### Table of mean nearest-neighbour distance and density for crystals that contain iodine

The mean nearest-neighbour distance and density in the following table are calculated values. They were obtained with PET-MAD-S 1.6+D3(BJ) in UPET 0.3.1 for 9 crystals that contain iodine. Unlike the other columns, the mean atomic mass comes straight from the formula and not from the calculations.

\begin{tabular}{lrrr}
\hline
crystal & mean atomic mass (u) & mean nearest-neighbour distance (Å) & density (g/cm³) \\
\hline
CdHgI4 (C2/m) & 137 & 3.0032 & 6.299 \\
BiI3 (P-31m) & 147 & 3.0885 & 5.786 \\
InSbI6 (R3) & 125 & 2.9414 & 5.203 \\
AuI (P4\_2/ncm) & 162 & 2.6456 & 8.510 \\
Ga2Te2ICl (P2/m) & 93 & 2.4486 & 4.832 \\
Sb4SeS3I4 (Pm) & 97 & 2.7155 & 5.310 \\
ZnI2 (CdI2 type) & 106 & 2.8347 & 5.604 \\
Ca4CI4 (I4/mmm) & 76 & 2.9252 & 4.352 \\
H2C6S2I2O (P-1) & 31 & 1.4234 & 3.029 \\
\hline
\end{tabular}

The density and the mean atomic mass tend to move together in this table, although not every pair of crystals follows the pattern. CdHgI4 and BiI3 go against this tendency. The density is 6.299 g/cm³ for CdHgI4 and 5.786 g/cm³ for BiI3, so it is higher for CdHgI4, but the mean atomic mass of CdHgI4 is lower: 137 u compared with 147 u. Density is the mean atomic mass divided by the volume per atom. The atoms of BiI3 are heavier, but its volume per atom is 42.3 Å³, compared with 36.1 Å³ for CdHgI4. This larger volume outweighs the heavier mass, so BiI3 is the less dense of the two.